## Table of Debye temperature, lattice parameter a and band gap for crystals with the cubic perovskite structure

This table contains calculated Debye temperature, lattice parameter a and band gap for 9 crystals with the cubic perovskite structure. Method: LDA. Program: Quantum ESPRESSO 7.5.

```
crystal  elastic Debye temperature (K)   a (Å)  band gap (eV)
CsCaCl3                          248.9  5.2442            5.3
RbCaCl3                          259.1  5.2145            4.8
BaNbO3                           544.6  4.0489            0.0
BaTaO3                           476.6  4.0470            0.0
TaAgO3                           465.6  3.9059            1.6
BaLiH3                           476.1  3.9000            2.0
PbTiO3                           511.9  3.8823            1.5
LiSrH3                           621.8  3.6979            1.5
SiPbO3                           591.3  3.6730            1.9
```

CsCaCl3 has the lowest Debye temperature in the table, at 248.9 K. The highest Debye temperature, 621.8 K, is found for LiSrH3. A higher Debye temperature mostly goes with a smaller lattice parameter a in this set. An exception is BaNbO3: its Debye temperature is higher than that of BaLiH3 (544.6 K against 476.1 K), but its lattice parameter a is larger (4.0489 Å against 3.9000 Å). For the 5 entries that contain oxygen, the mean Debye temperature is 518.0 K, compared with 401.5 K for all other entries. With LDA, calculated band gaps tend to be smaller than the measured values.